We calculated the elastic constant C44 and Young's modulus of 11 crystals that contain tantalum with PET-OMat-S. The calculations were run in UPET. The results are in the table. We did not calculate the mean atomic mass. It comes directly from the formula of each crystal.

```
crystal                C44 (GPa)  mean atomic mass (u)  Young's modulus (GPa)
Ta2Cu (P4/mmm)             39.61                   142                    104
TaIrSi (half-Heusler)      86.95                   134                    200
TiTa2Mo3 (P4/mmm)          12.29                   116                     83
TaGa3 (I4/mmm)             66.82                    98                    186
ScTaPd2Ge2 (R3m)           36.21                    97                    114
TiTa2Co8Mo (P3m1)          73.89                    81                    248
ZrTaN2 (P-3m1)            147.45                    75                    344
Ta2Nb2CrN5 (P-6m2)        130.76                    67                    444
TiTa2Nb2N5 (P-6m2)        177.35                    67                    505
TaAl3Ni2 (P4/mmm)         118.69                    63                    195
Ti5TaSi2C4 (P-3m1)        141.88                    44                    313
```

The highest elastic constant C44 belongs to TiTa2Nb2N5, with 177.35 GPa. The lowest elastic constant C44 belongs to TiTa2Mo3, with 12.29 GPa. Crystals with a higher elastic constant C44 mostly have a higher Young's modulus as well. This is a trend, not a strict rule. Compare TaAl3Ni2 with TiTa2Co8Mo. The elastic constant C44 is higher for TaAl3Ni2 (118.69 GPa) than for TiTa2Co8Mo (73.89 GPa). But the Young's modulus of TaAl3Ni2 (195 GPa) is lower than that of TiTa2Co8Mo (248 GPa).